Crystals that contain lithium, effective hole mass, band gap and effective electron mass

The table below lists effective hole mass, band gap and effective electron mass for 8 crystals that contain lithium, all calculated with PBEsol in Quantum ESPRESSO. The crystal structures were relaxed beforehand with PBE.

```
crystal,structure,hole mass (mₑ),band gap (eV),electron mass (mₑ)
Li2TaAsO6,R3,3.673,2.865,0.9
Ba2Li2Mg2O5,P-3m1,1.085,1.726,0.7
Li3LaSeC,P3m1,1.087,1.613,0.7
Li2TaSbO6,R3,3.890,3.022,0.7
Na2LiC3N3O3,Cm,2.525,4.451,0.7
CsRbLi4I6,C2/m,0.741,3.469,0.3
LiInTe2,I4/mcm,0.431,0.396,0.2
LiCuS,P6_3/mmc,0.270,0.709,0.1
```

On the whole, crystals with a larger effective hole mass also have a larger effective electron mass, though not every pair follows this. Not every pair follows it. For Li2TaSbO6 the effective hole mass is 3.890 mₑ and for Li2TaAsO6 it is 3.673 mₑ, but the effective electron mass of Li2TaSbO6 (0.7 mₑ) is smaller than that of Li2TaAsO6 (0.9 mₑ). The 4 crystals that contain oxygen have a mean effective hole mass of 2.793 mₑ. For the others the mean is 0.632 mₑ.